For 9 crystals that contain yttrium, the elastic constant C44, elastic constant C33, mean nearest-neighbour distance and density were calculated with PET-MAD-S 1.6, using UPET 0.3.1, and are collected in the table that follows.

```
crystal	structure	C44 (GPa)	C33 (GPa)	mean nearest-neighbour distance (Å)	density (g/cm³)
YHfC2	R-3m	116.0	277.8	2.3865	8.5
YIn2N3	P-3m1	81.5	322.2	2.3570	7.6
YGaIn2N4	P3m1	38.4	229.5	2.0957	6.1
Y4GaN5	R-3m	91.8	314.3	2.3723	6.1
YNi2Si2	I4/mmm	96.6	205.5	2.4363	5.9
YAgS2	R-3m	8.3	97.8	2.7681	5.0
LiY6In	P-6m2	15.2	74.2	3.3868	4.7
CaLiY6	P-6m2	11.9	58.4	3.5682	3.7
BaYMg4	P-6m2	17.9	49.0	3.2843	3.0
```

On the whole, crystals with a higher density also have a higher elastic constant C44. One exception is YAgS2. Its density of 5.0 g/cm³ exceeds the 3.0 g/cm³ of BaYMg4, while its elastic constant C44, at 8.3 GPa, is lower than that of BaYMg4, at 17.9 GPa.